**Tabulated shear modulus, mean nearest-neighbour distance, formation energy and density of crystals that contain aluminium**

Listed below are 10 crystals that contain aluminium together with their shear modulus, mean nearest-neighbour distance, formation energy and density, as calculated with MACE-MPA-0 using MACE 0.3.16. The calculations say nothing about whether these crystals can all be made. Some of them exist only on paper.

```
crystal                 shear modulus (GPa)  mean nearest-neighbour distance (Å)  formation energy (eV/atom)  density (g/cm³)
Al2CoNi2 (I4/mmm)                     75.85                                 2.45                     -0.4927            6.599
Al8Ni6CuAg (Cmmm)                     51.62                                 2.51                     -0.5067            6.064
AlGa2AsN2 (P3m1)                      43.64                                 2.04                     -0.4855            5.158
Sc2Al2As3N (I4/mmm)                   49.43                                 2.34                     -0.7933            4.406
Al4SbAsP2 (R3m)                       34.13                                 2.43                     -0.4301            3.279
AlGa2In3Cu6O12 (P-31m)                44.01                                 1.92                     -1.4339            5.895
La5AlO9 (R3)                          17.72                                 2.17                     -3.4897            5.978
Al2B2Sb2AsP (R3m)                     38.62                                 2.21                     -0.0216            4.312
Al4SbPN2 (Pm)                         38.56                                 2.08                     -0.6859            3.664
AlCoCuIr (F-43m)                      68.46                                 2.55                     -0.2748           11.110
```

In general, a higher density goes with a higher shear modulus, although the trend is not strict. The trend does not hold for La5AlO9 and Sc2Al2As3N. Although the density of La5AlO9 is higher, at 5.978 g/cm³ compared with 4.406 g/cm³, its shear modulus is lower: 17.72 GPa against 49.43 GPa. With 75.85 GPa, the shear modulus of Al2CoNi2 is the highest in the table. That of La5AlO9, 17.72 GPa, is the lowest. AlGa2In3Cu6O12 and La5AlO9 differ little in density (5.895 g/cm³ and 5.978 g/cm³) but markedly in shear modulus (44.01 GPa and 17.72 GPa).